**Crystals that contain nickel: density of states near the Fermi level and formation energy**

For 13 crystals that contain nickel, the density of states near the Fermi level and formation energy were calculated with PBE in GPAW. The values are given below. The mean atomic mass requires no calculation beyond the formula.

```
crystal       structure  DOS within 0.2 eV of the Fermi level (states/eV per atom)  mean atomic mass (u)  formation energy (eV/atom)
Ni4Hg3Sn3          P2/m                                                       0.49                119.27                      -0.016
Ni3Au2Sb2            Cm                                                       0.58                116.22                      -0.080
NiCu2Ir            Pmm2                                                       1.21                 94.50                       0.094
FeNi2Pt            C2/m                                                       1.27                 92.08                      -0.079
NiPd5SiGe2           Pm                                                       0.25                 84.90                      -0.495
Ga2Ni3Sb2          C2/m                                                       0.47                 79.86                      -0.242
Al2NiPt          Pmn2_1                                                       0.36                 76.93                      -0.742
NiAs        zinc blende                                                       0.83                 66.81                       0.046
Ni2TeO           P2_1/m                                                       0.75                 65.25                      -0.194
Al4NiCu2Ir         Pmmm                                                       0.34                 60.74                      -0.490
Fe2CoNi            Pmmm                                                       1.00                 57.33                      -0.005
NiPdRuSi6          I4mm                                                       0.27                 48.30                      -0.296
TiNiSi4            R-3m                                                       0.36                 36.48                      -0.339
```

- The formation energy ranges from -0.742 eV/atom for Al2NiPt to 0.094 eV/atom for NiCu2Ir.
- As a rule, the formation energy rises with the density of states near the Fermi level in this table.
- FeNi2Pt and NiAs run against this. FeNi2Pt has the higher density of states near the Fermi level (1.27 states/eV per atom against 0.83 states/eV per atom), but its formation energy, -0.079 eV/atom, is lower than the 0.046 eV/atom of NiAs.
- Al2NiPt and NiPdRuSi6 likewise depart from the tendency. The density of states near the Fermi level of Al2NiPt is higher (0.36 states/eV per atom against 0.27 states/eV per atom), but its formation energy, at -0.742 eV/atom, is lower than the -0.296 eV/atom of NiPdRuSi6.